# Density and mean nearest-neighbour distance of crystals of space group R-3m, a worked exercise

Consider the following 12 crystals of space group R-3m. Their density and mean nearest-neighbour distance were calculated using ABINIT 10.8.3 at the PBEsol level, and the results are given in the table. The mean atomic mass is not a result of the calculations. It follows directly from the chemical formula.

```
crystal,mean atomic mass (u),density (g/cm³),mean nearest-neighbour distance (Å)
Sc3BN4,25.2,4.3,2.1099
KNaF2,25.0,2.7,2.4481
LiCoTe2,80.3,6.5,2.6570
LuY,131.9,7.6,3.4447
Sc3AlN4,27.2,4.3,2.1732
GaAlN2,31.2,5.8,2.0572
LiAlO2,16.5,3.4,1.9648
NaYSe2,67.5,4.5,2.8865
Y4Hf3TiO14,52.9,7.1,2.0696
Sc3GaN4,32.6,5.1,2.1954
Ca2BrN,43.5,3.7,2.5888
LiGaO2,27.2,5.1,2.0349
```

Of all the crystals listed, LuY has the largest mean nearest-neighbour distance (3.4447 Å) and LiAlO2 the smallest (1.9648 Å). Crystals with a larger mean nearest-neighbour distance tend, on the whole, to have a higher mean atomic mass as well. Compare KNaF2 with GaAlN2. The mean nearest-neighbour distance of KNaF2 is larger (2.4481 Å against 2.0572 Å), while its mean atomic mass is lower (25.0 u against 31.2 u). Likewise, Sc3AlN4 has a larger mean nearest-neighbour distance than Y4Hf3TiO14 (2.1732 Å and 2.0696 Å respectively), while its mean atomic mass is lower (27.2 u and 52.9 u). Down one group of the periodic table the mean nearest-neighbour distance rises at every step: Sc3BN4 2.1099 Å, Sc3AlN4 2.1732 Å, Sc3GaN4 2.1954 Å.